## Data set: crystals that contain silicon and their density and mean nearest-neighbour distance

Below are 17 crystals that contain silicon. Their density and mean nearest-neighbour distance were computed at the PBEsol level with VASP 6.6.1. One column is not a calculated result. The mean atomic mass follows from the formula of each crystal.

| crystal | structure | density (g/cm³) | mean nearest-neighbour distance (Å) | mean atomic mass (u) |
|---|---|---|---|---|
| LaSiB12 | P4/mmm | 3.51 | 1.845 | 21.2 |
| CaSi2O5 | C2/c | 3.62 | 1.737 | 22.0 |
| SiGeO4 | I-4 | 2.95 | 1.649 | 27.5 |
| Zr2TiSiO8 | I-4m2 | 4.62 | 1.785 | 32.2 |
| CoNi4Si10 | Immm | 4.95 | 2.306 | 38.3 |
| Co2NiRu2Si10 | R3m | 5.42 | 2.330 | 44.0 |
| Ti3MoSi4 | Pmmm | 5.17 | 2.561 | 44.0 |
| Ru2MoSi6 | I4/mmm | 6.60 | 2.508 | 51.8 |
| Hf3Si3N8 | P-6 | 6.49 | 1.826 | 52.3 |
| Ni5Si3Ge2 | P2/m | 7.23 | 2.397 | 52.3 |
| Co3SiGe | P-6m2 | 7.65 | 2.255 | 55.5 |
| Si4Ge5Sn | I-4 | 4.39 | 2.420 | 59.4 |
| Si3Ge2Sn2PbC4 | P1 | 5.99 | 2.054 | 60.2 |
| Ni3Pd3Si2Ge | Pm | 9.05 | 2.345 | 69.3 |
| ZrHfSi2Se8 | C222 | 5.09 | 2.471 | 79.8 |
| SiSnSb2 | P4/mmm | 6.92 | 3.047 | 97.6 |
| Ta2ZnSi | Pmmm | 12.33 | 2.770 | 113.8 |

There is a general trend between the mean atomic mass and the mean nearest-neighbour distance. It is not strict, but a higher mean atomic mass mostly means a larger mean nearest-neighbour distance. An example against the trend is Si3Ge2Sn2PbC4 compared with Ti3MoSi4. With 60.2 u against 44.0 u, Si3Ge2Sn2PbC4 has the higher mean atomic mass. Its mean nearest-neighbour distance, however, is smaller: 2.054 Å against 2.561 Å. The mean atomic mass hardly separates Ru2MoSi6 from Hf3Si3N8: 51.8 u against 52.3 u. The mean nearest-neighbour distance separates them clearly: 2.508 Å against 1.826 Å.